Calculated minimum direct gaps of crystals that contain fluorine

This table holds minimum direct gaps for 8 crystals that contain fluorine. The calculations used mBJ as implemented in VASP. The structures were relaxed beforehand with PBE. Unlike the other columns, the mean atomic mass follows directly from the formula.

\begin{tabular}{lrr}
\hline
crystal & mean atomic mass (u) & minimum direct gap (eV) \\
\hline
TaO2F (P4\_2/mmc) & 58.0 & 3.9 \\
TaO2F (P4/mmm) & 58.0 & 4.1 \\
Cs2TlBiF6 (Fm-3m) & 79.3 & 4.3 \\
CsPbF3 (Amm2) & 79.4 & 4.4 \\
Mg3PbF8 (Cmmm) & 36.0 & 4.9 \\
Sr3HfF10 (Pmmm) & 45.1 & 6.9 \\
NaScF4 (R-3m) & 24.0 & 7.0 \\
CsRbMg2F6 (P-6m2) & 38.1 & 10.0 \\
\hline
\end{tabular}

A larger minimum direct gap tends to go with a lower mean atomic mass. Compare CsPbF3 and TaO2F (P4_2/mmc). CsPbF3 has a larger minimum direct gap (4.4 eV, against 3.9 eV for TaO2F (P4_2/mmc)), but a higher mean atomic mass (79.4 u, against 58.0 u). CsRbMg2F6 has the largest minimum direct gap, at 10.0 eV. TaO2F (P4_2/mmc) has the smallest minimum direct gap, at 3.9 eV.